Here we summarize r2SCAN calculations in the unnamed plane-wave code of the mean nearest-neighbour distance and band gap for 14 films that contain antimony.

```
crystal            crystal structure                     film  mean nearest-neighbour distance (Å)  band gap (eV)
In3Sb(111)                         –   9 Å, Sb at the surface                                 3.02          0.000
NaSb(001)                     P2_1/c                    5.5 Å                                 3.02          1.466
Cu2Ag2SnSb(001)                    –  13 Å, Sb at the surface                                 2.71          0.000
GaInSb2(11-20)                  P3m1                    9.1 Å                                 2.69          1.161
GaHgSbTe(11-20)                  R3m                   11.1 Å                                 2.67          0.886
Cu2Sn2Sb(0001)                     –  13 Å, Sb at the surface                                 2.66          0.000
In5Sb2P3(100)                   Imm2                    8.6 Å                                 2.59          1.367
In2SbP(110)                        –   8 Å, Sb at the surface                                 2.59          0.907
InNiPdSb(100)                 Pmn2_1                    5.5 Å                                 2.54          0.000
Cu3Sb(100)                         –   9 Å, Cu at the surface                                 2.54          0.000
Ga4Sb2AsP(11-20)                   –    8 Å, P at the surface                                 2.45          1.101
Al2Ga3SbP4(11-20)                R3m                    5.9 Å                                 2.37          0.437
AlBSb2(11-20)                    R3m                    6.1 Å                                 2.25          0.000
MgSb2O6(100)                P4_2/mnm                    4.7 Å                                 1.93          2.390
```

We see no clear trend linking the band gap to the mean nearest-neighbour distance in this set.